Crystals of space group R3m and their calculated net spin moment per atom and volume per atom

I used SIESTA with PBEsol to calculate the net spin moment per atom and volume per atom of 8 crystals of space group R3m, and the table lists the results.

| crystal | net moment per atom (μB) | volume per atom (Å³) |
|---|---|---|
| MgMnTe2 | 1.25 | 32.290 |
| CrAgTe2 | 0.76 | 25.458 |
| CrAgS2 | 0.75 | 17.565 |
| AlWMo3S8 | 0.00 | 17.386 |
| CoCu2Ag3Sn2 | 0.18 | 16.244 |
| CoNi4AgSn2 | 0.13 | 13.590 |
| AlFeAs2O6 | 0.50 | 12.021 |
| Hf2Ti2N3 | 0.05 | 11.788 |

Where one crystal has a larger volume per atom than another, its net spin moment per atom is in most cases larger too. AlWMo3S8 does not fit this tendency: its volume per atom is larger than that of AlFeAs2O6 (17.386 Å³ against 12.021 Å³), yet its net spin moment per atom is smaller (0.00 μB against 0.50 μB). A similar volume per atom need not mean a similar net spin moment per atom. CrAgS2 and AlWMo3S8 have volumes per atom of 17.565 Å³ and 17.386 Å³, but net spin moments per atom of 0.75 μB and 0.00 μB. Of the crystals in the table, MgMnTe2 has the largest net spin moment per atom (1.25 μB) and AlWMo3S8 the smallest (0.00 μB).